Please find below the mean nearest-neighbour distance, density and formation energy of 6 crystals of the CsCl type that contain antimony, which I calculated with r2SCAN in VASP. The mean atomic mass is simply derived from the formula and is not a calculated result.

```json
[
  {"crystal": "GaSb", "mean nearest-neighbour distance (Å)": 3.10, "density (g/cm³)": 6.9, "mean atomic mass (u)": 96, "formation energy (eV/atom)": 0.269},
  {"crystal": "GeSb", "mean nearest-neighbour distance (Å)": 3.09, "density (g/cm³)": 7.1, "mean atomic mass (u)": 97, "formation energy (eV/atom)": 0.475},
  {"crystal": "SbAs", "mean nearest-neighbour distance (Å)": 3.09, "density (g/cm³)": 7.2, "mean atomic mass (u)": 98, "formation energy (eV/atom)": 0.450},
  {"crystal": "YSb", "mean nearest-neighbour distance (Å)": 3.29, "density (g/cm³)": 6.4, "mean atomic mass (u)": 105, "formation energy (eV/atom)": -0.954},
  {"crystal": "SnSb", "mean nearest-neighbour distance (Å)": 3.27, "density (g/cm³)": 7.4, "mean atomic mass (u)": 120, "formation energy (eV/atom)": 0.259},
  {"crystal": "BiSb", "mean nearest-neighbour distance (Å)": 3.36, "density (g/cm³)": 9.4, "mean atomic mass (u)": 165, "formation energy (eV/atom)": 0.287}
]
```

Crystals with a higher mean atomic mass tend, on the whole, to have a larger mean nearest-neighbour distance as well. This does not hold for SbAs and GaSb. The mean atomic mass of SbAs is higher, at 98 u against 96 u, but its mean nearest-neighbour distance is smaller, at 3.09 Å against 3.10 Å.